Below are 8 crystals that contain iron. Their net spin moments per atom were calculated with PBEsol. The program was Quantum ESPRESSO 7.5. The crystal structures were relaxed beforehand with PBE. The mean atomic mass was not calculated. It is taken from the formula. Not every crystal here has been made. These calculations cannot tell which ones can be. Some are known only from calculations.

```
crystal	structure	net moment per atom (μB)	mean atomic mass (u)
TlFe3Te3	P6_3/m	0.9	107.82
Fe2CoNi2Pd2Pt	Pmmm	1.3	86.99
FeWB	Fmmm	0.0	83.50
MnFe2Pd3	P4/mmm	1.8	80.98
Fe2TeSe	P-3m1	1.1	79.57
Fe4PdRu	Cmmm	1.9	71.81
MnFe2CoNi8	C2/m	1.3	57.93
SrLaFeO4	Cmcm	0.5	49.48
```

The largest net spin moment per atom in the table belongs to Fe4PdRu, at 1.9 μB. The smallest belongs to FeWB, at 0.0 μB. There is no clear link between the mean atomic mass and the net spin moment per atom in this set. 3 crystals in the table contain palladium. Their mean net spin moment per atom is 1.7 μB. The mean for the others is 0.8 μB.